Calculated ionisation energy and electron affinity of films that contain antimony

This table lists the ionisation energy and electron affinity of 12 films that contain antimony. All values were calculated with PBE in GPAW. Before these calculations, each structure was relaxed with PBEsol.

```
crystal            crystal structure                   film  ionisation energy (eV)  electron affinity (eV)
Li3Sb(110)                     Fm-3m                  4.6 Å                    3.42                   2.887
Sb2O3(001)                      Pccn                  8.1 Å                    5.38                   3.322
AlIn4Sb5(100)                   Imm2                  4.6 Å                    4.67                   3.459
Al2GaSb3(11-20)                 P3m1                  4.3 Å                    4.83                   3.471
Al4GaSb5(100)                   Imm2                  4.4 Å                    4.87                   3.485
Ge2BiSbTe5(010)                   Cm                  6.1 Å                    4.27                   3.583
Al3SbAs2(11-20)                 P3m1                  4.1 Å                    5.44                   3.713
Ga2In2Sb3P(11-20)                  –  9 Å, P at the surface                    4.97                   3.865
Ga3Sb2As(100)                  I-4m2                 10.6 Å                    4.52                   4.065
OsSbSe(010)                   P2_1/c                 12.6 Å                    4.72                   4.502
IrSbTe(100)                   Pca2_1                  9.6 Å                    4.69                   4.605
AlGaSbP(11-20)                   R3m                  6.1 Å                    5.02                   4.943
```

Now compare electron affinity and ionisation energy. In this table there is no clear relation between them. Which crystal has the largest electron affinity? It is AlGaSbP(11-20), at 4.943 eV. The smallest belongs to Li3Sb(110), at 2.887 eV.